These are my PBEsol results from VASP for 12 point defects in crystals that contain germanium, listing the maximum shift of a host atom, defect formation energy and outward shift of the neighbours of each.

| crystal | crystal structure | defect | max. shift of a host atom (Å) | defect formation energy (eV) | mean outward shift of neighbours (Å) |
|---|---|---|---|---|---|
| Si5GeN8 | Cc | N vacancy (site 4 of 8), cell of 27 atoms | 0.221 | 5.407 | −0.08 |
| Mg2TiGeO6 | R3 | Ge-on-Mg antisite (site 2 of 2), cell of 40 atoms | 0.117 | 4.629 | 0.08 |
| ZnGeAs2 | I-42d | Zn vacancy, cell of 31 atoms | 0.305 | 1.930 | −0.30 |
| SiGeO4 | Cmmm | Ge-on-Si antisite, cell of 48 atoms | 0.080 | 3.134 | 0.07 |
| SiGe2SnO8 | P2 | O vacancy (next to 1 Ge, 1 Si and 1 Sn), cell of 23 atoms | 0.529 | 4.040 | −0.09 |
| Si11Ge3 | R3m | Ge vacancy (next to 3 Ge and 1 Si), cell of 41 atoms | 1.891 | 2.168 | −0.54 |
| SiGeSnN4 | Pm | Ge vacancy (site 2 of 2), cell of 27 atoms | 0.454 | 8.005 | 0.06 |
| In2SiGeO7 | Cm | O vacancy (site 3 of 5), cell of 32 atoms | 0.545 | 3.920 | −0.37 |
| SiGeSn2 | R3m | Ge vacancy, cell of 27 atoms | 0.444 | 1.659 | −0.36 |
| SiGe5N8 | Pm | Si-on-Ge antisite (site 4 of 5), cell of 28 atoms | 0.089 | −2.315 | −0.08 |
| GeSn3O8 | P2/m | O vacancy (site 1 of 4), cell of 23 atoms | 0.296 | 4.182 | −0.04 |
| TiGeO4 | Cmmm | O vacancy (next to 1 Ge and 2 Ti), cell of 23 atoms | 0.692 | 4.477 | −0.15 |

The maximum shift of a host atom and the outward shift of the neighbours run against each other fairly well: a larger maximum shift of a host atom mostly means a smaller outward shift of the neighbours, with some exceptions. One case that doesn't fit is the Ge vacancy in SiGeSnN4 compared with the N vacancy in Si5GeN8. The maximum shift of a host atom of the Ge vacancy in SiGeSnN4 is 0.454 Å and that of the N vacancy in Si5GeN8 is 0.221 Å, but the outward shift of the neighbours of the Ge vacancy in SiGeSnN4 (0.06 Å) is larger than the −0.08 Å of the N vacancy in Si5GeN8. The Ge vacancy in Si11Ge3 has the largest maximum shift of a host atom in the table at 1.891 Å, and the Ge-on-Si antisite in SiGeO4 has the smallest maximum shift of a host atom at 0.080 Å.

The defects are neutral, and their energies refer to atoms exchanged with the pure elements.